**Calculated densities of states near the Fermi level for crystals of space group Pm-3m**

LDA calculations in FLEUR MaX-R8.1 supply the densities of states near the Fermi level for the 9 crystals of space group Pm-3m of this table. All structures come from an earlier relaxation with PBEsol. Mean atomic masses come from the chemical formulas, not from the calculations.

```
crystal  DOS within 0.2 eV of the Fermi level (states/eV per atom)  mean atomic mass (u)
CdNi3O4                                                       0.83                 44.06
Zr3VC4                                                        0.34                 46.58
Zr3NbC4                                                       0.23                 51.83
Zr4C3N                                                        0.20                 51.87
Zr4CN3                                                        0.30                 52.37
NbO                                                           0.38                 54.45
Zr3HfC4                                                       0.14                 62.53
Zr3TaC4                                                       0.22                 62.83
Ca3AuN                                                        0.51                 66.24
```

Across these crystals, the density of states near the Fermi level gives no clear guide to the mean atomic mass. The series Zr3VC4 0.34 states/eV per atom, Zr3NbC4 0.23 states/eV per atom, Zr3TaC4 0.22 states/eV per atom changes a single element down its group, and the density of states near the Fermi level decreases throughout. The density of states near the Fermi level ranges from 0.14 states/eV per atom for Zr3HfC4 to 0.83 states/eV per atom for CdNi3O4.